Table of surface energy, band gap and electron affinity for films that contain zinc

The table lists surface energy, band gap and electron affinity for 17 films that contain zinc. All values were calculated with PBEsol in the unnamed code.

```
crystal          crystal structure    film  surface energy (J/m²)  band gap (eV)  electron affinity (eV)
EuZn2P2(11-20)               P-3m1   4.0 Å                  0.868          0.264                   3.099
Ba3ZnN2O(110)               P4/mmm   5.7 Å                  0.321          0.698                   1.438
TaZn2N3(100)                Cmc2_1  14.6 Å                  1.061          2.120                   3.591
Zn5Se2S3(11-20)                R3m   5.8 Å                  0.476          2.457                   3.553
ZnAlNO(100)                 Pca2_1  13.7 Å                  1.633          1.726                   3.900
SrZnO2(010)                   Pnma   8.3 Å                  1.438          1.584                   2.654
MgZn3O4(11-20)                 R3m   8.1 Å                  1.131          1.560                   4.159
Zn3Hg2S5(11-20)                R3m   7.8 Å                  0.301          1.477                   4.423
ZnCd4Te4Se(100)              I-4m2   6.7 Å                  0.307          1.287                   3.942
Mg4ZnO5(100)                  C2/m   4.3 Å                  3.017          0.550                   3.826
BaZn2P2(100)                I4/mmm   7.9 Å                  0.880          0.184                   3.597
Mg2ZnO3(11-20)               P-3m1   9.0 Å                  2.025          1.462                   3.348
TiZnO3(0001)                   R-3   4.6 Å                  0.670          2.820                   3.213
ZnBeS2(11-20)                  R3m   3.6 Å                  0.426          3.740                   2.796
ZnCdSe2(11-20)                P3m1  12.4 Å                  0.281          1.438                   4.254
ZnGaAgSe3(010)                  Cm   8.0 Å                  0.311          1.516                   4.083
ZnSnTeSe(11-20)                R3m   4.1 Å                  0.119          1.494                   3.526
```

The electron affinity does not follow the surface energy in any clear way in these data. The surface energy of Mg4ZnO5(100) is 3.017 J/m², the highest here. The surface energy of ZnSnTeSe(11-20) is 0.119 J/m², the lowest here.